## Crystals that contain silicon compared by elastic constant C33 and transverse speed of sound

The table below lists the elastic constant C33 and transverse speed of sound of 14 crystals that contain silicon, all calculated with PET-OMat-S in UPET 0.3.1.

| crystal | structure | C33 (GPa) | transverse speed of sound (km/s) |
|---|---|---|---|
| CdSiTeC | R3m | 80 | 1.8 |
| FeCoSiGe | P4mm | 224 | 2.2 |
| NaLaNi4Si2 | P-6m2 | 85 | 2.4 |
| CoIr2Si6 | P-3m1 | 221 | 2.4 |
| ZrNbSiC | R3m | 225 | 2.5 |
| Nb2CoNi2Si4 | P3m1 | 223 | 2.9 |
| Hf6VSiC4 | P-6m2 | 277 | 3.0 |
| TaAlSiC | R3m | 290 | 3.3 |
| TaSiC2 | R3m | 401 | 3.4 |
| HfCo6Si3Ge3 | P-6m2 | 465 | 3.6 |
| TaSi5SnC5 | P3 | 394 | 4.2 |
| ZnSiN2 | P3m1 | 352 | 4.4 |
| Si2SnC3 | P3m1 | 417 | 5.3 |
| SiO2 | rutile | 688 | 6.9 |

Where the elastic constant C33 is higher, the transverse speed of sound is mostly higher too. Not every pair fits. With an elastic constant C33 of 401 GPa, TaSiC2 is ahead of ZnSiN2 at 352 GPa, but its transverse speed of sound of 3.4 km/s is lower than the 4.4 km/s of ZnSiN2. Looking at transverse speed of sound alone, SiO2 leads with 6.9 km/s, and CdSiTeC trails with 1.8 km/s.